We calculated the volume per atom, density, bulk modulus and elastic constant C44 of 6 crystals of space group I4/mmm with SevenNet-0+D3(BJ), using SevenNet, and collected the results in the table.

```
crystal,volume per atom (Å³),density (g/cm³),bulk modulus (GPa),C44 (GPa)
Zr2N2O,17.994,4.180,132,10.3
Th2SeN2,20.301,9.342,89,8.8
Ca3Ga2Cl2O5,14.018,4.053,83,43.8
Li3Cl2F,13.880,2.208,34,26.0
K2NiO2,19.723,2.844,29,8.6
Rb2NiO2,22.478,3.865,25,6.7
```

Crystals with a larger volume per atom mostly have a lower elastic constant C44. Not every pair follows this. For Th2SeN2 and K2NiO2 the volume per atom is 20.301 Å³ and 19.723 Å³, and the elastic constant C44 is 8.8 GPa and 8.6 GPa, so Th2SeN2 has the larger volume per atom but the higher elastic constant C44. For Ca3Ga2Cl2O5 the volume per atom is 14.018 Å³ and the elastic constant C44 43.8 GPa. For Li3Cl2F these are 13.880 Å³ and 26.0 GPa: nearly the same volume per atom, clearly different elastic constant C44.